# Calculated refractive index and static permittivity for crystals that contain phosphorus

Below, the refractive index and static permittivity are listed for 11 crystals that contain phosphorus. These values were obtained from calculations with PBE in VASP. No calculation was needed for the mean atomic mass, since it follows from the formula.

| crystal | structure | long-wavelength refractive index | static relative permittivity | mean atomic mass (u) |
|---|---|---|---|---|
| Ca2PI | R-3m | 2.434 | 13.0 | 59.5 |
| Ca6BiPCl6 | P4/mmm | 2.135 | 15.4 | 49.5 |
| K2Ca2AsP | P4mm | 2.391 | 16.5 | 44.0 |
| Al3Ga3AsP5 | Pmm2 | 3.117 | 12.0 | 43.3 |
| ZrAsPS6 | Pm | 2.558 | 11.0 | 43.3 |
| AlGa2P3 | Cmc2_1 | 3.092 | 11.8 | 43.2 |
| Al2AsP | R3m | 2.964 | 11.0 | 40.0 |
| Al5As2P3 | I-4m2 | 2.948 | 10.9 | 37.8 |
| Al2GaP3 | P3m1 | 2.986 | 11.2 | 36.1 |
| Al4AsP3 | Amm2 | 2.909 | 10.7 | 34.5 |
| MgSiP2 | I-42d | 2.931 | 11.1 | 28.6 |

The static permittivity is highest for K2Ca2AsP (16.5) and lowest for Al4AsP3 (10.7). The static permittivity and the mean atomic mass broadly rise together: the crystals with a higher static permittivity mostly have a higher mean atomic mass. Against this tendency, MgSiP2 has a higher static permittivity than Al5As2P3 (11.1 against 10.9) and still a lower mean atomic mass (28.6 u against 37.8 u). The tendency is also broken by Al2GaP3 and ZrAsPS6. Although a higher static permittivity is found for Al2GaP3 (11.2, compared with 11.0 for ZrAsPS6), its mean atomic mass, 36.1 u, is lower than the 43.3 u of ZrAsPS6. A mean static permittivity of 15.0 is found for the 3 crystals that contain calcium, compared with 11.2 for the rest. For ZrAsPS6 and MgSiP2, the static permittivity is nearly the same, 11.0 against 11.1. Their mean atomic masses, however, are clearly different, 43.3 u against 28.6 u. It should be kept in mind that these calculations do not establish whether every crystal listed can be made. Some are known only on paper.